# Surface energy and density of states near the Fermi level of films with (010) faces

For 16 films with (010) faces, the surface energy and density of states near the Fermi level were obtained from r2SCAN+rVV10 calculations carried out with the unnamed code, and the results are collected in the following table.

```
crystal           crystal structure    film  surface energy (J/m²)  DOS within 0.2 eV of the Fermi level (states/eV per atom)
ZrHfTiN3(010)                  Imm2   6.7 Å                   1.81                                                       0.32
Cu4Pd(010)                     I4/m   3.7 Å                   2.01                                                       0.33
Pt2SiGe(010)                 P2_1/m   7.3 Å                   1.66                                                       0.35
Al6CoNi3Ru2(010)               Cmmm  18.7 Å                   2.26                                                       0.38
In2AuSb3(010)                  Imm2  14.0 Å                   0.54                                                       0.40
NiPtSi2(010)                 Pmc2_1  17.4 Å                   2.51                                                       0.40
AuPdSn8(010)                   C222  11.5 Å                   0.58                                                       0.41
NiPdSiGe(010)                P2_1/m   6.9 Å                   1.76                                                       0.44
GaNiPdAs(010)                Pmn2_1  11.3 Å                   1.61                                                       0.45
NiPtSiGe(010)                P2_1/m   7.1 Å                   1.85                                                       0.51
NiSn(010)                      Pnma   9.5 Å                   1.60                                                       0.51
TiSi(010)                      Cmmm  16.8 Å                   1.43                                                       0.59
Th2SiGe(010)                 Pmc2_1  17.6 Å                   1.71                                                       0.71
NiSb2(010)                     Pnnm   6.3 Å                   1.14                                                       0.83
NbWMo2(010)                    Cmm2   4.5 Å                   3.20                                                       0.93
LiGaCo2O4(010)                 C2/m   4.2 Å                   1.94                                                       1.05
```

The density of states near the Fermi level is highest for LiGaCo2O4(010), with 1.05 states/eV per atom, and lowest for ZrHfTiN3(010), with 0.32 states/eV per atom. The density of states near the Fermi level and the surface energy show no evident connection across these crystals.